**Calculated minimum direct gaps of crystals of two elements**

The following table gives calculated values for 15 crystals of two elements: the minimum direct gaps, obtained with RPBE in Elk. The geometry of each crystal was taken from a previous relaxation with PBE. Note on the mass column: these values follow from the formulas and are not calculated results.

| crystal | structure | minimum direct gap (eV) | mean atomic mass (u) |
|---|---|---|---|
| CdSe | wurtzite | 0.699 | 95.7 |
| MgTe | wurtzite | 2.544 | 76.0 |
| AlSb | wurtzite | 1.027 | 74.4 |
| GaAs | zinc blende | 0.274 | 72.3 |
| ZnSe | wurtzite | 1.340 | 72.2 |
| Rb2S | antifluorite | 2.539 | 67.7 |
| AlAs | zinc blende | 1.910 | 51.0 |
| BAs | zinc blende | 3.258 | 42.9 |
| K2S | antifluorite | 2.745 | 36.8 |
| MgS | wurtzite | 3.602 | 28.2 |
| Na2S | antifluorite | 2.656 | 26.0 |
| AlN | wurtzite | 4.035 | 20.5 |
| SiC | wurtzite | 3.981 | 20.0 |
| SiO2 | rutile | 5.105 | 20.0 |
| Li2S | antifluorite | 4.431 | 15.3 |

- On the whole, the minimum direct gap and the mean atomic mass move in opposite directions: where the minimum direct gap is larger, the mean atomic mass is mostly lower.
- The trend does not hold for MgTe and ZnSe. Although MgTe has the larger minimum direct gap, 2.544 eV compared with 1.340 eV, its mean atomic mass of 76.0 u is higher than that of ZnSe, 72.2 u.
- Likewise, the tendency does not hold for BAs and Na2S. BAs has the larger minimum direct gap of the two (3.258 eV, while Na2S has 2.656 eV), and yet its mean atomic mass (42.9 u) is higher than that of Na2S (26.0 u).
- With 5.105 eV, the minimum direct gap of SiO2 is the largest in the table. The minimum direct gap of GaAs, 0.274 eV, is the smallest.
- Consider Li2S 4.431 eV, Na2S 2.656 eV, K2S 2.745 eV, Rb2S 2.539 eV. Moving one element down its group changes the minimum direct gap, but not always in the same direction.